Computed effective electron mass, minimum direct gap and mean nearest-neighbour distance in crystals of two elements

For 6 crystals of two elements, the effective electron mass, minimum direct gap and mean nearest-neighbour distance were calculated with BLYP, using SIESTA. The values are collected below.

| crystal | structure | electron mass (mₑ) | minimum direct gap (eV) | mean nearest-neighbour distance (Å) |
|---|---|---|---|---|
| SiO2 | Fddd | 0.7 | 5.51 | 1.64 |
| Nb2O5 | Pmmn | 0.7 | 2.61 | 1.89 |
| AlN | wurtzite | 0.3 | 4.21 | 1.92 |
| SiC | wurtzite | 0.4 | 4.10 | 1.92 |
| InF3 | ReO3 type | 0.4 | 3.53 | 2.11 |
| YF3 | ReO3 type | 0.6 | 7.71 | 2.20 |

In this table the mean nearest-neighbour distance and the minimum direct gap show no clear relation. The minimum direct gap ranges from 2.61 eV for Nb2O5 up to 7.71 eV for YF3.